Here we look at 9 films with (110) faces. The table shows their density of states near the Fermi level and mean nearest-neighbour distance. We calculated these values with PBEsol, using Quantum ESPRESSO 7.5.

| crystal | crystal structure | film | DOS within 0.2 eV of the Fermi level (states/eV per atom) | mean nearest-neighbour distance (Å) |
|---|---|---|---|---|
| TaNb4O5(110) | – | 10 Å, Ta at the surface | 0.60 | 2.0002 |
| Ti2CN(110) | P4/mmm | 4.2 Å | 0.36 | 2.0561 |
| ZrHf2Ti2N5(110) | I4/mmm | 8.8 Å | 0.45 | 2.1030 |
| ZrN(110) | rock salt | 9.7 Å | 0.35 | 2.2000 |
| HfTaC2(110) | P4/mmm | 6.8 Å | 0.27 | 2.2037 |
| Al2CoNi(110) | P4/mmm | 6.0 Å | 0.69 | 2.4202 |
| ZrSi(110) | Cmcm | 13.9 Å | 0.63 | 2.5594 |
| NbW4(110) | I4/mmm | 4.5 Å | 1.11 | 2.5820 |
| Ti2AlMo(110) | Heusler | 6.7 Å | 1.11 | 2.6542 |

A pattern appears when we sort by mean nearest-neighbour distance. As the mean nearest-neighbour distance becomes larger, the density of states near the Fermi level mostly becomes higher. Some crystals may break the pattern. Take HfTaC2(110) and TaNb4O5(110) as a counterexample. Their mean nearest-neighbour distance values are 2.2037 Å and 2.0002 Å. Their density of states near the Fermi level values are 0.27 states/eV per atom and 0.60 states/eV per atom. So HfTaC2(110) has the larger mean nearest-neighbour distance, but its density of states near the Fermi level is lower. Which crystal has the largest mean nearest-neighbour distance? The answer is Ti2AlMo(110), with 2.6542 Å. The smallest mean nearest-neighbour distance is found for TaNb4O5(110), with 2.0002 Å. A similar mean nearest-neighbour distance does not mean a similar density of states near the Fermi level. ZrSi(110) has 2.5594 Å and NbW4(110) has 2.5820 Å. Yet their density of states near the Fermi level values are 0.63 states/eV per atom and 1.11 states/eV per atom.